### Crystals that contain indium compared by volume per atom and density

For 19 crystals that contain indium we calculated the volume per atom and density with PET-MAD-S 1.6, using UPET 0.3.1. The results are collected in the table below. Do not count the mean atomic mass among the computed results. It is fixed by the formula.

```
crystal           structure  volume per atom (Å³)  density (g/cm³)  mean atomic mass (u)
Al2GaIn5Sb2P6            Pm                  25.6              4.6                    70
In5As3P2                 C2                  27.3              5.2                    86
InSb                   Pmna                  27.9              7.0                   118
MgIn                 P4/mmm                  22.4              5.2                    70
Y4AlGaIn4N10             Pm                  12.7              6.9                    53
In2SeS               P4/mmm                  23.9              5.9                    85
YAlIn2N4              I-4m2                  12.2              6.8                    50
In5Sb4As               Imm2                  33.6              5.6                   114
Ga3InP4               I-42m                  21.5              4.3                    56
InTl2Cl3               Cmmm                  28.1              6.2                   105
InBPN                  P3m1                  13.9              5.1                    43
YSc4AlIn2N8            C2/m                  11.7              5.6                    40
InPd5Sn                 R3m                  17.5             10.4                   109
ScInSn         half-Heusler                  26.3              5.9                    93
AlGaIn8As10              Pm                  27.3              5.4                    88
Al2Ga3InAsN5             P3                  13.1              5.5                    44
AlIn3As2N2             Cmm2                  19.8              5.8                    69
InSi              rock salt                  22.0              5.4                    71
Al3InAsN3              P3m1                  14.2              4.6                    39
```

The volume per atom spans a range from 11.7 Å³ for YSc4AlIn2N8 up to 33.6 Å³ for In5Sb4As. Sorting by mean atomic mass and by volume per atom gives broadly similar orders, since crystals with a higher mean atomic mass tend to have a larger volume per atom. InPd5Sn and Al2GaIn5Sb2P6 go against this tendency. The mean atomic mass of InPd5Sn (109 u) is higher than that of Al2GaIn5Sb2P6 (70 u), yet its volume per atom (17.5 Å³) is smaller than the volume per atom of Al2GaIn5Sb2P6 (25.6 Å³). The 7 crystals that contain nitrogen have a mean volume per atom of 13.9 Å³. The others average 25.3 Å³.